# Crystals with the rock-salt structure: density of states at the Fermi level and Fermi velocity

For this table we took 8 crystals with the rock-salt structure and ran PBE calculations in FLEUR to get their density of states at the Fermi level and Fermi velocity. The structures we used had already been relaxed with LDA, a different method from the one used here. The mean atomic mass in the table was not a calculated result. It followed directly from the formula.

| crystal | DOS at the Fermi level (states/eV per atom) | mean Fermi velocity (×10⁵ m/s) | mean atomic mass (u) |
|---|---|---|---|
| VH | 0.806 | 3.01 | 26 |
| VSi | 0.956 | 3.74 | 40 |
| VB | 0.257 | 4.37 | 31 |
| VN | 0.838 | 4.58 | 32 |
| VO | 1.095 | 4.63 | 33 |
| TiN | 0.399 | 7.38 | 31 |
| ZrN | 0.329 | 10.45 | 53 |
| HfN | 0.299 | 11.22 | 96 |

HfN stood out with the highest Fermi velocity of the set, 11.22 ×10⁵ m/s, and VH with the lowest Fermi velocity, 3.01 ×10⁵ m/s. As a tendency rather than a strict rule, the crystals with the higher mean atomic masses also had the higher Fermi velocities. Take VSi and TiN. VSi had a higher mean atomic mass (40 u vs. 31 u) but a lower Fermi velocity (3.74 ×10⁵ m/s vs. 7.38 ×10⁵ m/s), which went against the trend.